The maximum zone-centre phonon frequency without LO shift and volume per atom shown here for 7 crystals that contain bismuth were obtained by calculation, with r2SCAN+rVV10 as the method and VASP as the program. The column for mean atomic mass is determined by the formula alone, not by the calculations.

| crystal | max. phonon at Γ, no LO shift (cm⁻¹) | volume per atom (Å³) | mean atomic mass (u) |
|---|---|---|---|
| Pb2Bi2Se5 (P-3m1) | 173.8 | 28.954 | 136 |
| Bi2Se3 (R-3m) | 183.0 | 29.060 | 131 |
| ScBi (rock salt) | 193.9 | 26.979 | 127 |
| AlBiSb2 (P-4m2) | 287.4 | 35.588 | 120 |
| BiAsTe2S (R3m) | 215.2 | 28.622 | 114 |
| Ga3BiTe2Se4 (Cm) | 290.1 | 27.651 | 99 |
| AlGaBiP (Pmm2) | 390.2 | 25.359 | 84 |

If we compare the mean atomic mass with the maximum zone-centre phonon frequency without LO shift, the one generally rises as the other falls, though not in every case. One exception is AlBiSb2 compared with BiAsTe2S. Although the mean atomic mass of AlBiSb2 is higher, at 120 u against 114 u, its maximum zone-centre phonon frequency without LO shift of 287.4 cm⁻¹ is higher than the 215.2 cm⁻¹ of BiAsTe2S.